## A table of calculated minimum direct gap and mean nearest-neighbour distance for sheets that contain scandium

Using the unnamed code and PBEsol, we determined the minimum direct gap and mean nearest-neighbour distance of 18 sheets that contain scandium. The table summarizes these results.

```
crystal,minimum direct gap (eV),mean nearest-neighbour distance (Å)
Li3ScGa2S6,2.5,2.3408
Sc2As2Te2SeS3,1.3,2.5016
ScInS3,2.5,2.5299
ScBiSb2S6,1.5,2.5932
Sc2TeSeS,1.3,2.6284
Sc5SbSe9,1.2,2.6348
ScInSe3,2.0,2.6563
Sc2Sb2Te2SeS3,1.5,2.6643
ScAsTeSe2,0.3,2.7160
ScBiSb2Se6,1.4,2.7303
ScInTeSe2,1.0,2.7426
ScSbTeSe2,0.6,2.7903
Sc2In2Te5Se,0.3,2.8085
ScBiTeSe2,0.7,2.8197
ScInTe3,1.1,2.8649
ScSb3Te5Se,1.1,2.8737
Sc2Sb4Te9,0.8,2.9267
Sc2SnTe4,0.9,2.9273
```

The calculations placed Sc2SnTe4 at the top of the range in mean nearest-neighbour distance, with 2.9273 Å, and Li3ScGa2S6 at the bottom, with 2.3408 Å. A larger mean nearest-neighbour distance was, as a rule, accompanied by a smaller minimum direct gap.

One deviation concerned ScSb3Te5Se and ScAsTeSe2. Although ScSb3Te5Se had the larger mean nearest-neighbour distance, with 2.8737 Å against 2.7160 Å, its minimum direct gap (1.1 eV) was larger than that of ScAsTeSe2 (0.3 eV). A close match in mean nearest-neighbour distance between ScAsTeSe2 (2.7160 Å) and ScBiSb2Se6 (2.7303 Å) was not reflected in the minimum direct gap, which was 0.3 eV and 1.4 eV, respectively.